This brief covers 10 crystals that contain zirconium. Their formation energy and volume per atom were calculated with PBE, run in GPAW 26.7.0. The mean atomic mass is not a calculated result but follows from the formula.

| crystal | structure | formation energy (eV/atom) | mean atomic mass (u) | volume per atom (Å³) |
|---|---|---|---|---|
| ZrTiSe4 | P-4m2 | −0.9125 | 75.8 | 22.9 |
| ZrSiGe2 | Cm | −0.1354 | 66.1 | 20.3 |
| ZrAl2 | cubic Laves | −0.5416 | 48.4 | 17.7 |
| Zr7NbC4 | R3m | −0.6854 | 65.0 | 16.9 |
| ZrCu2Hg | Heusler | −0.1511 | 104.7 | 16.5 |
| PbZrO3 | P4mm | −2.4776 | 69.3 | 14.9 |
| SrZrO3 | R3m | −3.2641 | 45.4 | 14.5 |
| ZrMoCN | R3m | −0.7480 | 53.3 | 11.3 |
| ZrO2 | fluorite | −3.3849 | 41.1 | 11.1 |
| ZrSiO4 | Cmmm | −2.7955 | 30.6 | 10.5 |

The volume per atom of ZrTiSe4 is the largest in the table, at 22.9 Å³, and that of ZrSiO4 the smallest, at 10.5 Å³. On the whole, the volume per atom rises with the mean atomic mass. ZrCu2Hg and ZrSiGe2 run against this: ZrCu2Hg has the higher mean atomic mass (104.7 u against 66.1 u), yet its volume per atom is smaller, 16.5 Å³ against 20.3 Å³. Of the entries, 4 contain oxygen. Their mean volume per atom is 12.8 Å³, compared with 17.6 Å³ for the others.